The band gaps given here for 6 crystals that contain calcium are results of LDA calculations run in Quantum ESPRESSO 7.5. The geometries used here come from an earlier relaxation with rev-vdW-DF2. The mean atomic mass follows from the chemical formula alone.

```
crystal   structure  mean atomic mass (u)  band gap (eV)
CaTl2C2       P-3m1                 94.57          0.000
CaSnI2F2       P4mm                 75.10          1.933
CaPbCl4      P4/nmm                 64.85          2.948
CaSnO2         P4mm                 47.70          1.419
CaGeCl4      P4/nmm                 42.42          2.828
Ca2N           R-3m                 31.39          0.000
```

Within this table, the mean atomic mass cannot be read from the band gap.